Computed density, shear modulus, Debye temperature and longitudinal speed of sound for crystals that contain cadmium

Below are density, shear modulus, Debye temperature and longitudinal speed of sound of 13 crystals that contain cadmium, calculated with WC using SIESTA 5.4.2.

| crystal | density (g/cm³) | shear modulus (GPa) | elastic Debye temperature (K) | longitudinal speed of sound (km/s) |
|---|---|---|---|---|
| MgZn2CdO4 (I-42m) | 5.3 | 31 | 344.5 | 5.7 |
| Zn3CdO4 (Amm2) | 5.8 | 26 | 301.8 | 5.4 |
| Cd2Rh (P4/mmm) | 8.9 | 49 | 284.7 | 4.4 |
| ZnCdO2 (Pmc2_1) | 6.4 | 20 | 249.0 | 5.0 |
| ZnCdO2 (Cm) | 6.4 | 18 | 239.1 | 5.0 |
| MgZn2CdSe4 (P-42m) | 4.8 | 20 | 231.1 | 4.1 |
| ZnCd3O4 (P-43m) | 6.5 | 18 | 227.0 | 4.7 |
| Mg2ZnCdSe4 (P-42m) | 4.3 | 16 | 218.6 | 4.1 |
| ZnCdSn2Sb4 (I-4) | 5.6 | 19 | 192.4 | 3.5 |
| Cd3TeS2 (I-4m2) | 5.3 | 14 | 182.7 | 3.7 |
| CdPb2Te3 (P-3m1) | 8.0 | 20 | 166.4 | 3.1 |
| Cd3HgSe4 (P-43m) | 6.2 | 13 | 157.1 | 3.4 |
| Cd3PbTe4 (P-43m) | 5.9 | 3 | 72.3 | 2.8 |

I see no consistent link between the density and the shear modulus in these data. Zn3CdO4 and Cd3PbTe4 have nearly the same density (5.8 g/cm³, 5.9 g/cm³) but clearly different shear modulus: 26 GPa vs 3 GPa.